### Table of minimum direct gap and effective electron mass for crystals that contain barium

The table lists the minimum direct gap and effective electron mass of 8 crystals that contain barium, calculated with vdW-DF-C09 in SIESTA. The structures entering these calculations are those obtained earlier by relaxation with r2SCAN. The mean atomic mass requires no calculation of the crystal. It follows from the formula alone.

```
crystal,structure,mean atomic mass (u),minimum direct gap (eV),electron mass (mₑ)
Ba2Ti3PbO9,P-3m1,51,2.05,0.595
Ba2SrTi3O9,P-3m1,43,1.98,0.554
BaCaHf2O6,Amm2,63,3.94,0.649
BaCaTi2O6,Amm2,37,2.39,0.660
BaZrAl2O6,R32,38,3.04,1.437
Ba2SrTi3O9,Cmmm,43,1.94,0.559
Ba2CaTi3O9,P-3m1,40,2.00,0.553
BaCaSn2O6,P4/mmm,51,1.64,0.169
```

On the whole, a larger minimum direct gap goes with a larger effective electron mass. Ba2CaTi3O9 and Ba2SrTi3O9 (Cmmm) depart from this pattern. The minimum direct gap is larger for Ba2CaTi3O9 (2.00 eV) than for Ba2SrTi3O9 (Cmmm) (1.94 eV), yet the effective electron mass of Ba2CaTi3O9, at 0.553 mₑ, is smaller than the 0.559 mₑ found for Ba2SrTi3O9 (Cmmm).